Sheets that contain tantalum: work function and mean nearest-neighbour distance

For 6 sheets that contain tantalum, the work function and mean nearest-neighbour distance given here were calculated with WC, using GPAW 26.7.0.

| crystal | work function (eV) | mean nearest-neighbour distance (Å) |
|---|---|---|
| TaS2 | 5.962 | 2.4642 |
| TaSnS4 | 5.500 | 2.4816 |
| TaSnSeS3 | 5.390 | 2.5053 |
| TaWSe4 | 5.355 | 2.5453 |
| Ta2Sn2Se5S3 | 5.251 | 2.5457 |
| TaSe2 | 5.426 | 2.5907 |

In general, a larger work function goes together with a smaller mean nearest-neighbour distance in this set, although the relation is not strict. The tendency does not hold for TaSe2 and TaWSe4. With a work function of 5.426 eV, TaSe2 exceeds TaWSe4 (5.355 eV) in this respect, but its mean nearest-neighbour distance of 2.5907 Å is larger than that of TaWSe4, which is 2.5453 Å. Among the crystals listed, TaS2 has the largest work function, at 5.962 eV, and Ta2Sn2Se5S3 the smallest, at 5.251 eV.